Using revPBE in GPAW, we computed the band gap, ionisation energy and electron affinity of 8 films that contain oxygen. The table summarizes what came out. Keep in mind that the geometries come from an earlier relaxation with PBE.

| crystal | crystal structure | film | band gap (eV) | ionisation energy (eV) | electron affinity (eV) |
|---|---|---|---|---|---|
| HfTiO4(001) | P2/c | 7.7 Å | 2.199 | 5.92 | 3.7 |
| Al2O3(100) | C2/m | 11.6 Å | 4.379 | 6.81 | 2.4 |
| TiO2(100) | Pbcn | 6.9 Å | 2.561 | 7.68 | 5.1 |
| Rh2O3(0001) | R-3c | 7.0 Å | 0.328 | 4.73 | 4.4 |
| Bi2SeO2(101) | I4/mmm | 11.2 Å | 1.364 | 4.47 | 3.1 |
| ZrO2(010) | P2_1/c | 10.5 Å | 2.052 | 3.58 | 1.5 |
| GeO2(001) | P4_12_12 | 5.5 Å | 2.373 | 7.74 | 5.4 |
| HfO2(100) | Pca2_1 | 5.3 Å | 4.211 | 7.10 | 2.9 |

Sorting by band gap and by ionisation energy gives broadly similar orders, since crystals with a larger band gap tend to have a higher ionisation energy. When Al2O3(100) and GeO2(001) are compared, the tendency is reversed: Al2O3(100) has the larger band gap, 4.379 eV against 2.373 eV, yet its ionisation energy is lower, 6.81 eV against 7.74 eV. Of the crystals listed, GeO2(001) has the highest ionisation energy (7.74 eV) and ZrO2(010) has the lowest ionisation energy (3.58 eV).